This table covers 7 crystals of space group I4/mmm and gives maximum zone-centre phonon frequency without LO shift, minimum optical phonon frequency and density for each. The values come from AM05 calculations run in VASP 6.6.1.

| crystal | max. phonon at Γ, no LO shift (cm⁻¹) | min. optical phonon at Γ (cm⁻¹) | density (g/cm³) |
|---|---|---|---|
| K2MgH4 | 1154.06 | 108.0 | 1.607 |
| Ca2SiO4 | 737.65 | 191.2 | 3.866 |
| Sr2SiO4 | 606.50 | 144.0 | 5.289 |
| NbNi2Si2 | 554.87 | 166.3 | 7.001 |
| TaNi2Si2 | 568.16 | 139.6 | 9.393 |
| Bi2SeO2 | 441.02 | 50.5 | 9.607 |
| ThNi2Ge2 | 260.93 | 49.4 | 10.007 |

Sort the rows by density, and the maximum zone-centre phonon frequency without LO shift mostly falls. TaNi2Si2 breaks the tendency. With 9.393 g/cm³, its density is higher than the 7.001 g/cm³ of NbNi2Si2. Its maximum zone-centre phonon frequency without LO shift of 568.16 cm⁻¹ is higher than the 554.87 cm⁻¹ of NbNi2Si2. Of the crystals, 3 contain nickel. Their mean density is 8.800 g/cm³, against 5.092 g/cm³ for the others.